A table of crystals of space group P4/mmm with their effective electron mass and effective hole mass

Below are the effective electron mass and effective hole mass of 11 crystals of space group P4/mmm. We calculated them with PBEsol, using FLEUR MaX-R8.1. Before these calculations, each crystal structure had been relaxed with PBE. One column is different: the mean atomic mass is taken from the formula, not from the calculations.

| crystal | mean atomic mass (u) | electron mass (mₑ) | hole mass (mₑ) |
|---|---|---|---|
| Cs3Tl2Cl5 | 98.47 | 0.5 | 2.32 |
| SrCdF4 | 46.00 | 0.5 | 2.09 |
| RbSrIBr2 | 91.96 | 0.4 | 1.56 |
| Ba2TiPbO6 | 62.57 | 0.3 | 1.28 |
| Li2BrCl | 32.31 | 0.4 | 1.16 |
| LiCuCl2 | 35.35 | 0.3 | 0.87 |
| LiAgBrCl | 57.54 | 0.3 | 0.56 |
| ZrTiPb2O6 | 64.95 | 0.3 | 0.45 |
| CsPbBr2Cl | 107.07 | 0.2 | 0.18 |
| YAlN2 | 35.98 | 0.1 | 0.18 |
| RbGeIBr2 | 88.96 | 0.1 | 0.06 |

Crystals with a larger effective electron mass tend to have a larger effective hole mass as well. The rule is not strict. Compare Li2BrCl and Ba2TiPbO6. Li2BrCl has the larger effective electron mass, 0.4 mₑ against 0.3 mₑ. But its effective hole mass, 1.16 mₑ, is smaller than the 1.28 mₑ of Ba2TiPbO6. The effective hole mass ranges from 0.06 mₑ for RbGeIBr2 to 2.32 mₑ for Cs3Tl2Cl5. Bear in mind that some of these crystals exist only on paper. Calculations of this kind cannot show which ones can be made.